### Computed change in volume per atom and distance to the site's neighbours for a set of point defects in crystals that contain oxygen

For 14 point defects in crystals that contain oxygen, the change in volume per atom and distance to the site's neighbours were calculated with PBEsol, using the unnamed plane-wave code. The results are gathered in the table below.

```
crystal   crystal structure                      defect  change in volume (%)  mean distance to neighbours (Å)
Sr3MoO6              P2_1/c   P-doped, cell of 40 atoms                 1.543                             1.72
CoPtO2                 R-3m                      25% Ni                 0.935                             1.93
PbO2                   Pa-3                      25% Ge                −8.967                             1.94
SiO2                 rutile                      25% Se                11.751                             1.98
SnO2                 rutile                      25% Pd                −3.383                             2.01
Mg4ZnO5                C2/m                    8.33% Li                −0.678                             2.16
SiSn6O8               F-43m  Bi-doped, cell of 30 atoms                −0.921                             2.17
YAlO3                   R32  Zn-doped, cell of 40 atoms                 1.476                             2.19
ZnGeO3                  R3c   P-doped, cell of 40 atoms                 4.436                             2.20
GeO2                 P3_121                    2.08% Se                 2.405                             2.29
LaN3O6                  R3m  Hf-doped, cell of 50 atoms                −5.538                             2.29
Bi2O3                  P31c                    6.25% Cd                −1.403                             2.29
Ba3Nb2O8               R-3m                     3.12% S                 1.740                             2.29
CaO2                   C2/c                       25% Y                 1.897                             2.34
```

For these crystals the distance to the site's neighbours does not follow the change in volume per atom in any clear way.